Results for crystals of space group R-3m that contain carbon: density and lattice parameter a

For 10 crystals of space group R-3m that contain carbon, the density and lattice parameter a were calculated with rVV10, using the unnamed code. The results are collected in the following table. The mean atomic mass listed in the table followed from the formula alone, not from the calculations.

```
crystal   density (g/cm³)  a (Å)  mean atomic mass (u)
Si2C3                2.99  2.792                 18.44
Ge2C3                5.19  2.912                 36.26
Ta2Si4C5             6.98  3.100                 48.57
Nb2Si4C5             4.65  3.106                 32.56
Hf2Si4C5             6.68  3.140                 48.12
Sn2C3                6.07  3.147                 54.69
Zr2Si4C5             4.40  3.153                 32.26
ZnCN2                3.97  3.286                 26.35
ZnCdC2N4             4.35  3.430                 32.23
CdCN2                4.65  3.585                 38.11
```

The values of the lattice parameter a spanned the range between Si2C3, with 2.792 Å, and CdCN2, with 3.585 Å. Between the lattice parameter a and the density, no clear relation could be made out for these crystals.

Splitting the table into the 3 crystals that contain nitrogen and the rest gave mean values of the lattice parameter a of 3.434 Å and 3.050 Å, respectively. The series Si2C3 2.792 Å, Ge2C3 2.912 Å, Sn2C3 3.147 Å showed a steady rise of the lattice parameter a as one element was replaced by the next one down its group. With a lattice parameter a of 3.100 Å for Ta2Si4C5 and 3.106 Å for Nb2Si4C5, the two were almost equal in this respect, yet their density differed clearly, at 6.98 g/cm³ against 4.65 g/cm³.